This page collects calculated values of density of states near the Fermi level and lattice parameter c for 8 crystals of space group I4/mmm that contain rhodium. All calculations were carried out in GPAW 26.7.0 with PBE.

```json
[
  {"crystal": "CaRh2P2", "DOS within 0.2 eV of the Fermi level (states/eV per atom)": 0.608, "c (Å)": 9.76},
  {"crystal": "LaRh2Ge2", "DOS within 0.2 eV of the Fermi level (states/eV per atom)": 0.575, "c (Å)": 10.68},
  {"crystal": "SrRh2Ge2", "DOS within 0.2 eV of the Fermi level (states/eV per atom)": 0.324, "c (Å)": 10.90},
  {"crystal": "YRh2Ge2", "DOS within 0.2 eV of the Fermi level (states/eV per atom)": 0.513, "c (Å)": 10.38},
  {"crystal": "Cu2Rh", "DOS within 0.2 eV of the Fermi level (states/eV per atom)": 1.046, "c (Å)": 10.89},
  {"crystal": "LaRh2B2C", "DOS within 0.2 eV of the Fermi level (states/eV per atom)": 0.384, "c (Å)": 10.37},
  {"crystal": "SrRh2P2", "DOS within 0.2 eV of the Fermi level (states/eV per atom)": 0.684, "c (Å)": 11.89},
  {"crystal": "YRh2Si2", "DOS within 0.2 eV of the Fermi level (states/eV per atom)": 0.462, "c (Å)": 10.01}
]
```

Of all entries, SrRh2P2 shows the largest lattice parameter c (11.89 Å). At the other end stands CaRh2P2, with 9.76 Å. The densities of states near the Fermi level and lattice parameters c listed here do not follow each other in any evident way.